### Calculated maximum gap near the Fermi level and defect formation energy for point defects in crystals that contain selenium

For 12 point defects in crystals that contain selenium, the table gives the maximum gap near the Fermi level and defect formation energy as calculated with PBEsol in the unnamed plane-wave code.

| crystal | crystal structure | defect | max. gap near the Fermi level (eV) | defect formation energy (eV) |
|---|---|---|---|---|
| NaCrSe2 | R-3m | Cr vacancy, cell of 27 atoms | 0.585 | 2.668 |
| Cd5HgSe5S | R3 | Se vacancy (site 3 of 3), cell of 23 atoms | 0.598 | 2.276 |
| Cd4Se3S | Cm | Se-on-S antisite, cell of 32 atoms | 0.615 | 0.129 |
| AlGaCu2Se4 | I-4 | Ga vacancy, cell of 39 atoms | 0.616 | 2.525 |
| InBiSe3 | – | Se vacancy (next to 3 Bi and 3 In), sheet, cell of 34 atoms | 0.658 | 1.758 |
| ZnCd6Se3S4 | R3m | Se vacancy (site 3 of 3), cell of 41 atoms | 0.756 | 2.473 |
| ZnCdSeS | Pmm2 | Se-on-S antisite, +0.75% biaxial strain in the (100) plane, cell of 32 atoms | 0.817 | 0.199 |
| Mg2Zn4Te5Se | P3m1 | Te vacancy (site 4 of 5), cell of 35 atoms | 0.884 | 3.113 |
| ZnCd3SeS3 | Ima2 | S-on-Se antisite, cell of 32 atoms | 0.952 | -0.228 |
| Hf2SeS3 | – | Hf vacancy (next to 5 S and 1 Se), sheet, cell of 35 atoms | 1.179 | 6.559 |
| BeCd3Se2S2 | Cmm2 | F interstitial, cell of 33 atoms | 1.212 | -1.836 |
| W4SeS7 | – | S vacancy (site 3 of 3), sheet, cell of 35 atoms | 1.384 | 3.175 |

The maximum gap near the Fermi level is largest for the S vacancy in W4SeS7 and smallest for the Cr vacancy in NaCrSe2: 1.384 eV against 0.585 eV. Knowing the defect formation energy of a crystal in this table tells us little about its maximum gap near the Fermi level. The defect formation energy hardly separates the Te vacancy in Mg2Zn4Te5Se (3.113 eV) from the S vacancy in W4SeS7 (3.175 eV), but the maximum gap near the Fermi level does, with 0.884 eV against 1.384 eV. The mean maximum gap near the Fermi level comes to 0.939 eV for the 8 crystals that contain sulfur, against 0.686 eV for the rest.

All defects here carry no charge. We compute their energies for atoms exchanged with the pure elements.